**A table of defect formation energy and maximum shift of a host atom for hydrogen interstitials**

Using VASP with r2SCAN, the defect formation energy and maximum shift of a host atom were calculated for 12 hydrogen interstitials. The table below shows what came out.

| crystal | crystal structure | defect | defect formation energy (eV) | max. shift of a host atom (Å) |
|---|---|---|---|---|
| TiAl3 | I4/mmm | H interstitial, cell of 37 atoms | 0.159 | 0.060 |
| Si2GeSn | P3m1 | H interstitial, cell of 33 atoms | 1.143 | 0.741 |
| Mo3Si | Pm-3n | H interstitial, cell of 33 atoms | 1.191 | 0.116 |
| HfTaC2 | R-3m | H interstitial, cell of 29 atoms | 1.738 | 0.125 |
| HfSiGeSnO8 | I-4m2 | H interstitial, cell of 25 atoms | 1.807 | 0.457 |
| Al3GaInP5 | R3m | H interstitial, cell of 31 atoms | 1.954 | 0.326 |
| Cs2AgBiF6 | Fm-3m | H interstitial, cell of 31 atoms | 2.148 | 2.158 |
| ZrMnF6 | Fm-3m | H interstitial, cell of 33 atoms | 2.246 | 0.008 |
| ScF3 | ReO3 type | H interstitial, cell of 33 atoms | 2.266 | 0.008 |
| W2MoSi6 | C222 | H interstitial, cell of 37 atoms | 2.372 | 0.151 |
| Sr2TiTaO6 | P4/mmm | H interstitial, cell of 31 atoms | 2.810 | 0.227 |
| Ba2ZrSnO6 | P4/mmm | H interstitial, cell of 31 atoms | 2.969 | 0.165 |

If we compare the defect formation energy with the maximum shift of a host atom, no clear pattern appears. Knowing one of them here does not tell us much about the other.

The defect energies below assume that atoms are exchanged with the pure elements. The defects themselves are neutral.